# Calculated density of states near the Fermi level, maximum atomic spin moment and degree of spin polarisation near the Fermi level of crystals of space group P-3m1

The table lists the density of states near the Fermi level, maximum atomic spin moment and degree of spin polarisation near the Fermi level of 6 crystals of space group P-3m1. All values were calculated with PBEsol in GPAW 26.7.0. Each crystal structure was first relaxed with PBE. The present values were calculated afterwards.

| crystal | DOS within 0.2 eV of the Fermi level (states/eV per atom) | max. spin moment of an atom (μB) | degree of spin polarisation (%) |
|---|---|---|---|
| NiCu3Ir2 | 1.041 | 0.6 | 18.5 |
| Ti2CrN3 | 0.500 | 2.1 | 16.1 |
| FeCo3 | 1.119 | 2.3 | 57.3 |
| FeCo5 | 1.106 | 2.4 | 66.6 |
| Fe5Ni | 1.121 | 2.5 | 52.0 |
| NbMnBi2 | 0.551 | 3.4 | 15.7 |

Sorted by density of states near the Fermi level, the table starts with Ti2CrN3 at 0.500 states/eV per atom. It ends with Fe5Ni at 1.121 states/eV per atom. Crystals with a higher degree of spin polarisation near the Fermi level mostly have a higher density of states near the Fermi level as well. Compare FeCo5 with Fe5Ni. FeCo5 has the higher degree of spin polarisation near the Fermi level of the two, 66.6 % against 52.0 %. Its density of states near the Fermi level is still lower, 1.106 states/eV per atom against 1.121 states/eV per atom. This pair is an exception. Taken together, the 3 crystals that contain iron average 1.115 states/eV per atom in density of states near the Fermi level. The remaining crystals average 0.697 states/eV per atom.